For 14 crystals of space group Pmmm, the Poisson's ratio, shear modulus and longitudinal speed of sound were calculated with PBEsol using Quantum ESPRESSO 7.5. The results are collected in the following table. The column for mean atomic mass requires no calculation of the kind described above. It is determined by the formula. It should be recorded that these results do not show which of the crystals can actually be prepared. Some are known only from calculation.

| crystal | Poisson's ratio | shear modulus (GPa) | mean atomic mass (u) | longitudinal speed of sound (km/s) |
|---|---|---|---|---|
| Sn4TeSe2S | 0.2984 | 26 | 99.06 | 3.8 |
| LiLaCdSb2 | 0.2830 | 27 | 100.36 | 3.7 |
| Pb4TeSe2S | 0.2683 | 29 | 143.30 | 3.3 |
| LiLaCdP2 | 0.2663 | 39 | 64.04 | 4.7 |
| TiTaCu2 | 0.3500 | 57 | 88.98 | 4.8 |
| TiVGe2 | 0.3119 | 62 | 61.02 | 5.7 |
| TiTaAl2 | 0.2849 | 72 | 70.70 | 5.7 |
| ZrHf2SnO8 | 0.3002 | 98 | 57.91 | 6.7 |
| TiSiO4 | 0.2664 | 138 | 23.32 | 10.1 |
| HfAlB4 | 0.2388 | 147 | 41.45 | 7.5 |
| YScB4 | 0.1406 | 174 | 29.52 | 9.6 |
| MgTiB4 | 0.1412 | 192 | 19.24 | 11.3 |
| YZrB4 | 0.1351 | 201 | 37.23 | 9.2 |
| HfTiB4 | 0.1306 | 257 | 44.93 | 8.6 |

The shear modulus ranges from 26 GPa for Sn4TeSe2S to 257 GPa for HfTiB4. In most cases, a crystal with a higher longitudinal speed of sound also has a higher shear modulus. Comparing TiSiO4 with HfTiB4 gives a counterexample. The longitudinal speed of sound is higher for TiSiO4 (10.1 km/s against 8.6 km/s), while the shear modulus is lower (138 GPa against 257 GPa).